Using MACE 0.3.16 with MACE-MPA-0, we calculated the shear modulus, elastic constant C12, minimum optical phonon frequency and density of 12 crystals that contain erbium. The table summarises these values.

```
crystal,structure,shear modulus (GPa),C12 (GPa),min. optical phonon at Γ (cm⁻¹),density (g/cm³)
ErNbC2,R-3m,136,124.4,110.0,8.993
ErCoCuB2,I-4m2,88,112.1,117.5,9.207
ErNi4Ag,F-43m,65,109.2,116.9,10.076
ErTaO4,I-4m2,49,97.3,37.2,7.698
ErNiRuSi2,I-4m2,68,95.5,107.5,8.091
Er2ZnSi,P4/mmm,15,78.5,57.4,8.316
ErFeNiSi2,I-4m2,76,63.2,123.8,7.577
ErNiCuSi2,I-4m2,67,60.3,120.0,7.491
ErAlAu,half-Heusler,19,55.1,112.6,9.095
CsErSe4,P4/nbm,17,44.0,39.9,5.750
ErLu,WC type,26,34.4,59.0,9.526
ErTlTeSe,R3m,20,16.1,37.3,7.505
```

ErNbC2 has the highest shear modulus of the table, 136 GPa. At the other end is Er2ZnSi, with 15 GPa. Crystals with a higher elastic constant C12 mostly have a higher shear modulus as well, although this is a tendency rather than a strict rule. Not every pair follows this. Although Er2ZnSi has a higher elastic constant C12 than ErLu (78.5 GPa against 34.4 GPa), its shear modulus is lower (15 GPa against 26 GPa).